The table below lists the mean nearest-neighbour distance, density and formation energy of 13 crystals that contain ruthenium, calculated with HSE06 in the unnamed code.

```
crystal     structure  mean nearest-neighbour distance (Å)  density (g/cm³)  formation energy (eV/atom)
V2Ir3Ru3         R-3m                                2.663           15.217                       -0.37
TiRu2MoN4        P3m1                                2.025            8.434                       -0.10
RuMo             Pmma                                2.649           11.435                        0.10
Al2Ru3Mo3         R32                                2.479            9.403                       -0.25
Sr2LiRuO6        I4/m                                2.023            5.282                       -1.78
AlRu3Mo2       P4/mmm                                2.614           10.374                       -0.24
Al4Co2CuRu     I4/mmm                                2.443            6.688                       -0.52
NbRuMo2         F-43m                                2.715           10.400                       -0.07
CuRuMo2          Cmmm                                2.668           10.632                        0.21
Ti2RuMoN2        Imm2                                2.060            7.804                       -0.85
ZrRuSi           Pnma                                2.554            7.638                       -1.11
Al3NiRu2       P4/mmm                                2.528            7.406                       -0.85
Ta2AlRu3       P4/mmm                                2.665           12.966                       -0.75
```

In general, a higher density goes with a larger mean nearest-neighbour distance in this table, though not in every case. For V2Ir3Ru3 and NbRuMo2, the tendency is reversed. Although V2Ir3Ru3 has the higher density (15.217 g/cm³ against 10.400 g/cm³), its mean nearest-neighbour distance of 2.663 Å is smaller than that of NbRuMo2, 2.715 Å. In the data for TiRu2MoN4 and Al3NiRu2, too, the tendency does not hold. The density is higher for TiRu2MoN4 (8.434 g/cm³) than for Al3NiRu2 (7.406 g/cm³), yet the mean nearest-neighbour distance of TiRu2MoN4 is smaller, with 2.025 Å against 2.528 Å. Among these crystals, the highest density belongs to V2Ir3Ru3, at 15.217 g/cm³, and the lowest to Sr2LiRuO6, at 5.282 g/cm³.